### Formation energy and lattice parameter a for crystals of space group P-6m2 that contain sulfur

For 12 crystals of space group P-6m2 that contain sulfur, the table lists formation energy and lattice parameter a as calculated at the PBE+D3(BJ) level in VASP 6.6.1.

| crystal | formation energy (eV/atom) | a (Å) |
|---|---|---|
| HgPbSeS | -0.154 | 4.770 |
| VSnTe2S2 | -0.278 | 3.580 |
| VBiS4 | -0.323 | 3.410 |
| MoSnSe2S2 | -0.420 | 3.438 |
| WSnS4 | -0.483 | 3.361 |
| W2TeS3 | -0.670 | 3.232 |
| NbNiS4 | -0.698 | 3.367 |
| TaW3S8 | -0.991 | 3.191 |
| TaNbMo2S8 | -1.071 | 3.226 |
| ZrVS4 | -1.142 | 3.356 |
| Ti2NbWS8 | -1.148 | 3.259 |
| TiTaS4 | -1.212 | 3.302 |

I find the largest value of lattice parameter a for HgPbSeS, 4.770 Å, and the smallest for TaW3S8, 3.191 Å. I see a general tendency for lattice parameter a and formation energy to increase together. TiTaS4 goes against this. Its lattice parameter a is larger than that of TaW3S8 (3.302 Å against 3.191 Å), yet its formation energy is lower (-1.212 eV/atom against -0.991 eV/atom). ZrVS4 and W2TeS3 likewise go against the tendency. Although ZrVS4 has the larger lattice parameter a of the two, at 3.356 Å versus 3.232 Å for W2TeS3, its formation energy of -1.142 eV/atom is lower than that of W2TeS3, which is -0.670 eV/atom. With lattice parameter a values of 3.361 Å and 3.356 Å, WSnS4 and ZrVS4 are almost equal in this respect, yet their formation energy differs clearly: -0.483 eV/atom against -1.142 eV/atom.